For 7 crystals with the rock-salt structure, the lattice parameter a, lattice thermal conductivity at 300 K, shear modulus and transverse speed of sound were calculated with PET-MAD-S 1.6 using UPET 0.3.1, and the table gives the results.

\begin{tabular}{lrrrr}
\hline
crystal & a (Å) & lattice thermal conductivity at 300 K (W/(m K)) & shear modulus (GPa) & transverse speed of sound (km/s) \\
\hline
MgO & 4.20 & 53 & 137.0 & 6.16 \\
CaO & 4.80 & 26 & 77.9 & 4.81 \\
LiF & 4.01 & 14 & 52.2 & 4.41 \\
NaF & 4.60 & 21 & 34.1 & 3.45 \\
MgSe & 5.48 & 11 & 46.8 & 3.35 \\
CaSe & 5.94 & 15 & 34.9 & 3.05 \\
CaTe & 6.39 & 9 & 26.5 & 2.49 \\
\hline
\end{tabular}

The highest transverse speed of sound in the table belongs to MgO, at 6.16 km/s, and the lowest to CaTe, at 2.49 km/s. The transverse speed of sound and the shear modulus mostly rise together across the table. Compare NaF with MgSe: the transverse speed of sound is 3.45 km/s against 3.35 km/s, while the shear modulus is 34.1 GPa against 46.8 GPa, so NaF has the lower shear modulus despite the higher transverse speed of sound.